Below are the band gap and electron affinity of 8 films with (010) faces. The values are results of PBEsol calculations carried out with VASP 6.6.1. The geometries were taken from earlier relaxations with r2SCAN.

```
crystal	crystal structure	film	band gap (eV)	electron affinity (eV)
CaCl2(010)	Pnnm	16.2 Å	5.21	2.6
Sc2InN3(010)	Immm	9.2 Å	1.13	3.0
Pb5Se2S3(010)	Immm	6.1 Å	1.42	3.1
Al6SbAs3P2(010)	Cm	18.2 Å	1.27	3.9
AlBN2(010)	Pmc2_1	5.0 Å	2.01	4.1
Al2GaAs3(010)	Imm2	18.3 Å	0.90	4.3
B4PN3(010)	Cm	6.8 Å	1.12	4.6
HfTiS4(010)	Pc	18.6 Å	0.65	5.4
```

For most crystals in the table, a larger band gap corresponds to a smaller electron affinity. One exception is AlBN2(010). Its band gap is larger than that of Sc2InN3(010) (2.01 eV against 1.13 eV), but its electron affinity, 4.1 eV, is larger than that of Sc2InN3(010), 3.0 eV. The band gap ranges from 0.65 eV for HfTiS4(010) to 5.21 eV for CaCl2(010). Sc2InN3(010) and B4PN3(010) differ little in band gap (1.13 eV against 1.12 eV) but clearly in electron affinity (3.0 eV against 4.6 eV).